## Minimum direct gap, electron affinity and ionisation energy of films with (010) faces

Here we look at 10 films with (010) faces. For each one, the minimum direct gap, electron affinity and ionisation energy were computed with LDA, using GPAW, and the results are collected in the table. The structures used here were relaxed beforehand with r2SCAN, another method.

```
crystal,crystal structure,film,minimum direct gap (eV),electron affinity (eV),ionisation energy (eV)
Li3AlGa2Se3S3(010),Cm,11.0 Å,2.2,3.93,5.95
PbF2(010),Pnma,7.7 Å,4.3,2.38,6.68
ZrHfO4(010),Pmmn,3.6 Å,3.6,3.13,6.62
AlGaInP3(010),Cm,3.9 Å,2.0,3.92,5.89
Ga3AlN4(010),Cm,4.7 Å,1.4,4.38,5.80
SiGe5(010),Imm2,"12.1 Å, H-capped",1.0,3.59,4.32
CdSb(010),Pbca,8.3 Å,0.8,4.04,4.66
TiO2(010),Pbca,13.8 Å,2.2,5.80,8.05
SrSO3(010),P2_1/m,10.5 Å,3.9,2.08,6.01
SiGe(010),Cm,"7.9 Å, H-capped",1.2,3.40,4.56
```

There is a tendency here, though not a strict law. A higher ionisation energy generally goes with a larger minimum direct gap. TiO2(010) and SrSO3(010) run against this tendency. TiO2(010) has the higher ionisation energy of the two (8.05 eV and 6.01 eV), while its minimum direct gap is smaller (2.2 eV and 3.9 eV).